Formation energy and density of states near the Fermi level computed for crystals of space group Imm2 that contain nitrogen

Table 1 gives calculated values of formation energy and density of states near the Fermi level for 11 crystals of space group Imm2 that contain nitrogen. The calculations used PBEsol and were run in VASP 6.6.1. The mean atomic mass is not a calculated result. It follows directly from the chemical formula.

```
crystal      mean atomic mass (u)  formation energy (eV/atom)  DOS within 0.2 eV of the Fermi level (states/eV per atom)
Zr4HfCN4                     61.1                     -1.7902                                                       0.31
Hf2Ti2AlN5                   55.0                     -1.7653                                                       0.30
HfTiNbN3                     60.2                     -1.7221                                                       0.36
HfNb2CN2                     67.4                     -1.2889                                                       0.31
Ti2MoCN2                     38.6                     -1.2048                                                       0.41
HfTiRuN3                     61.6                     -1.1701                                                       0.38
ZrVMoN3                      46.7                     -0.9355                                                       0.62
Hf2Mo3SiCN3                  72.7                     -0.6931                                                       0.37
TiMo3CN                      60.3                     -0.5068                                                       0.48
Cs2NF                        74.7                     -0.3903                                                       1.32
V4Fe4N                       49.0                     -0.2523                                                       1.08
```

V4Fe4N shows the highest formation energy in the table, with -0.2523 eV/atom. Zr4HfCN4 lies at the other end, with -1.7902 eV/atom. In most cases, a higher density of states near the Fermi level goes with a higher formation energy. Ti2MoCN2 runs against this tendency when compared with Hf2Mo3SiCN3. Its density of states near the Fermi level is higher, with 0.41 states/eV per atom as opposed to 0.37 states/eV per atom. Its formation energy, however, is lower, with -1.2048 eV/atom as opposed to -0.6931 eV/atom.